**Calculated change in volume per atom, density of states near the Fermi level, substitution energy and distance to the site's neighbours of niobium-doped crystals**

VASP calculations with PBEsol gave the change in volume per atom, density of states near the Fermi level, substitution energy and distance to the site's neighbours of the 7 niobium-doped crystals in the table.

```
crystal  crystal structure                                                              defect  change in volume (%)  DOS within 0.4 eV of the Fermi level (states/eV per atom)  substitution energy (eV)  mean distance to neighbours (Å)
TiVO4                 Cmmm                                          Nb-doped, cell of 24 atoms                  2.74                                                      0.361                    -1.348                           1.9768
VAlC2                 P3m1  Nb-doped, +2% biaxial strain in the (0001) plane, cell of 32 atoms                  1.21                                                      0.337                    -0.114                           2.0960
ZrTi2N3             I4/mmm                                          Nb-doped, cell of 30 atoms                  0.64                                                      0.398                     1.229                           2.2156
TiTaRu2             P4/mmm                                          Nb-doped, cell of 32 atoms                  0.63                                                      0.931                     1.336                           2.6627
TiAl3               I4/mmm                                          Nb-doped, cell of 36 atoms                  0.08                                                      0.412                    -0.089                           2.8210
Hf2CO                 R-3m                                          Nb-doped, cell of 28 atoms                 -0.45                                                      0.284                     1.104                           2.3082
Hf3TiN4               Pmmm                                          Nb-doped, cell of 32 atoms                 -0.46                                                      0.328                     1.346                           2.2352
```

Sorting by change in volume per atom roughly reverses the order by substitution energy, with lower substitution energies mostly among crystals of larger change in volume per atom. Not every pair fits. Although the change in volume per atom of Nb-doped ZrTi2N3 is larger than that of Nb-doped TiAl3 (0.64 %, 0.08 %), its substitution energy, 1.229 eV, is higher than the -0.089 eV of Nb-doped TiAl3. The substitution energy is highest for Nb-doped Hf3TiN4 (1.346 eV) and lowest for Nb-doped TiVO4 (-1.348 eV).

Reference for defect energies: neutral defects, atoms exchanged with the pure elements.